# Band gap and formation energy of crystals of space group Pm that contain arsenic: calculated values

Listed below are 11 crystals of space group Pm that contain arsenic together with their band gap and formation energy. These quantities were computed with LDA, and the calculations were run in CP2K. The column for mean atomic mass is derived from the composition of each crystal rather than from the calculations. With LDA, computed band gaps tend to fall below those obtained by measurement.

```
crystal       band gap (eV)  formation energy (eV/atom)  mean atomic mass (u)
Al3GaAs2P2            1.287                       -0.52                 45.31
AlGa2InAs2P2          0.862                       -0.35                 61.63
BiSbAs2O8             3.015                       -1.33                 50.71
Ga3InSb2As2           0.000                       -0.18                 89.67
Al3GaSb2AsP           0.755                       -0.31                 62.51
AlGa4In3As8           0.000                       -0.29                 78.11
Al2InBAs4             0.525                       -0.16                 59.91
GaInSbAs              0.000                       -0.16                 95.31
Sc2GaAsN4             1.234                       -1.11                 36.32
BiSbAsPO8             3.232                       -1.69                 47.05
Ga6As4PN              0.000                       -0.31                 63.58
```

On average, the band gap is 0.517 eV for the 8 crystals that contain gallium and 2.257 eV for the others. The formation energy and the band gap vary largely in opposite directions: a higher formation energy usually coincides with a smaller band gap. One deviation concerns Al2InBAs4 and AlGa4In3As8. The formation energy is higher for Al2InBAs4, at -0.16 eV/atom against -0.29 eV/atom, but the band gap of Al2InBAs4, 0.525 eV, is larger than that of AlGa4In3As8, 0.000 eV.